Overview of outward shift of the neighbours and maximum shift of a host atom for germanium vacancies

For 10 germanium vacancies, the table lists outward shift of the neighbours and maximum shift of a host atom. These are calculated values, obtained with PBE in VASP 6.6.1.

```
crystal,crystal structure,defect,mean outward shift of neighbours (Å),max. shift of a host atom (Å)
Ge,diamond,"Ge vacancy, cell of 31 atoms",-0.3,0.33
SiGe9,R3m,"Ge vacancy (site 6 of 9), cell of 29 atoms",-0.3,0.33
LaAlGe,I4_1md,"Ge vacancy, cell of 29 atoms",-0.3,0.29
Si3Ge5Sn2,I-4m2,"Ge vacancy (site 1 of 3), cell of 29 atoms",-0.2,0.24
Si3Ge,R3,"Ge vacancy (site 2 of 3), cell of 23 atoms",-0.2,0.40
Si2Ge3SnN8,Pm,"Ge vacancy (site 1 of 3), cell of 27 atoms",0.0,0.33
MgGeSeS,R3m,"Ge vacancy, cell of 27 atoms",0.1,0.15
GeO2,P4_2/mnm,"Ge vacancy, cell of 23 atoms",0.1,0.11
MgZnGeO4,I2_12_12_1,"Ge vacancy, cell of 27 atoms",0.2,0.41
MgZnGe2O6,R3,"Ge vacancy (site 1 of 2), cell of 39 atoms",0.3,0.38
```

The maximum shift of a host atom and the outward shift of the neighbours seem to vary quite independently of each other in these crystals. The mean outward shift of the neighbours is 0.2 Å for the 3 crystals that contain oxygen and −0.2 Å for all the others.